**Results for crystals of space group P2_1/c: shear modulus, Debye temperature, minimum optical phonon frequency and longitudinal speed of sound**

This table gives calculated values of the shear modulus, Debye temperature, minimum optical phonon frequency and longitudinal speed of sound for 16 crystals of space group P2_1/c. All values come from PET-MAD-S 1.6 calculations run in UPET 0.3.1.

| crystal | shear modulus (GPa) | elastic Debye temperature (K) | min. optical phonon at Γ (cm⁻¹) | longitudinal speed of sound (km/s) |
|---|---|---|---|---|
| BeAgN | 37.58 | 362.00 | 46.13 | 5.0 |
| HfWO4 | 82.61 | 423.56 | -73.74 | 6.1 |
| WMoC | 114.96 | 428.70 | 96.28 | 5.9 |
| BeCuN | 47.91 | 490.94 | 79.31 | 6.6 |
| AuP2 | 36.53 | 274.73 | 44.29 | 4.2 |
| RuSb4 | 46.00 | 275.55 | 70.66 | 4.4 |
| RuAs4 | 73.21 | 400.09 | 107.57 | 5.6 |
| CdSb4 | 11.59 | 145.06 | 25.17 | 2.8 |
| Na3LuF6 | 21.83 | 310.66 | -55.55 | 4.1 |
| IrSnSe | 66.66 | 303.79 | 77.92 | 4.4 |
| Na3YF6 | 20.24 | 345.08 | -55.97 | 4.6 |
| CaBeS4 | 25.57 | 392.30 | -251.95 | 6.2 |
| ZnSiN2 | 92.29 | 667.63 | 116.93 | 8.1 |
| BaBeS4 | 21.66 | 297.39 | -285.90 | 4.7 |
| WMoO4 | 145.39 | 610.88 | -391.17 | 7.3 |
| BeInN | 43.27 | 384.46 | 43.66 | 4.7 |

The longitudinal speed of sound and the Debye temperature tend to move together in this table, although not every pair of crystals follows the pattern. RuSb4 and Na3LuF6 go against this tendency. The longitudinal speed of sound is 4.4 km/s for RuSb4 and 4.1 km/s for Na3LuF6, so it is higher for RuSb4, but the Debye temperature of RuSb4 is lower: 275.55 K compared with 310.66 K. The 3 crystals that contain tungsten have a mean longitudinal speed of sound of 6.4 km/s, the others one of 5.0 km/s. In the phonon table, a negative frequency stands for an imaginary one. An imaginary frequency means that the structure is not stable in this form.